# The distance to the site's neighbours, maximum gap near the Fermi level and change in volume per atom of point defects in crystals that contain gallium as calculated

For 17 point defects in crystals that contain gallium, the following table gives the distance to the site's neighbours, maximum gap near the Fermi level and change in volume per atom. These values come from calculations with PBEsol, carried out in VASP.

```
crystal     crystal structure                      defect  mean distance to neighbours (Å)  max. gap near the Fermi level (eV)  change in volume (%)
Al2GaInO6                  Cm   P-doped, cell of 30 atoms                             2.32                               1.163                 6.154
GaP                  wurtzite                      25% Cd                             2.52                               0.689                 4.445
Ga2O3                    C2/m                    8.33% Sn                             2.01                               1.573                 3.521
Al2GaN3                    Cm  Sn-doped, cell of 36 atoms                             2.13                               2.584                 3.094
Al2GaInSb4                 Cm                      25% Te                             2.82                               0.209                 2.999
Zn2GaCuS4               I-42m                    6.25% Br                             2.59                               1.030                 2.669
NaGaSi2O6                C2/c  Ge-doped, cell of 40 atoms                             2.08                               3.085                 1.656
Ga4In3P7                   Cm  Pb-doped, cell of 28 atoms                             2.67                               0.545                 1.618
Sc2AlGaO6                  R3  La-doped, cell of 40 atoms                             2.40                               4.376                 1.545
AlGa2As2P                  Pm  Mg-doped, cell of 24 atoms                             2.52                               0.762                 1.111
Al5Ga2As7                  C2  Mg-doped, cell of 28 atoms                             2.57                               1.337                 1.105
GaInO3                    R3c  Sn-doped, cell of 40 atoms                             2.12                               1.463                 1.078
AlGaInN3                 P3m1                     8.33% C                             2.21                               0.703                 0.898
AlGaIn2P4               P-4m2                    12.5% Sn                             2.57                               1.056                 0.652
Al3Ga3InP7                 Cm                    11.1% Ge                             2.38                               1.258                −0.004
GaN               zinc blende  Al-doped, cell of 32 atoms                             1.90                               1.863                −0.494
Ga2InP3                    Cm                      25% Zn                             2.35                               0.984                −0.858
```

The maximum gap near the Fermi level ranges from 0.209 eV for Al2GaInSb4 with 25% Te up to 4.376 eV for La-doped Sc2AlGaO6, so these two crystals mark the smallest and the largest maximum gap near the Fermi level in the table. On the whole, the maximum gap near the Fermi level and the distance to the site's neighbours move in opposite directions: where the maximum gap near the Fermi level is larger, the distance to the site's neighbours is mostly smaller, with some exceptions.

A counterexample is provided by Mg-doped Al5Ga2As7, whose maximum gap near the Fermi level of 1.337 eV is larger than the 0.703 eV of AlGaInN3 with 8.33% C, while its distance to the site's neighbours (2.57 Å) is nevertheless larger than the 2.21 Å of AlGaInN3 with 8.33% C. Another case runs against the tendency too. The maximum gap near the Fermi level of La-doped Sc2AlGaO6 is larger than that of Sn-doped GaInO3, 4.376 eV as against 1.463 eV, but La-doped Sc2AlGaO6 shows a larger distance to the site's neighbours, 2.40 Å as opposed to 2.12 Å. A mean maximum gap near the Fermi level of 2.332 eV is found for the 5 crystals that contain oxygen, against 1.085 eV for all the rest.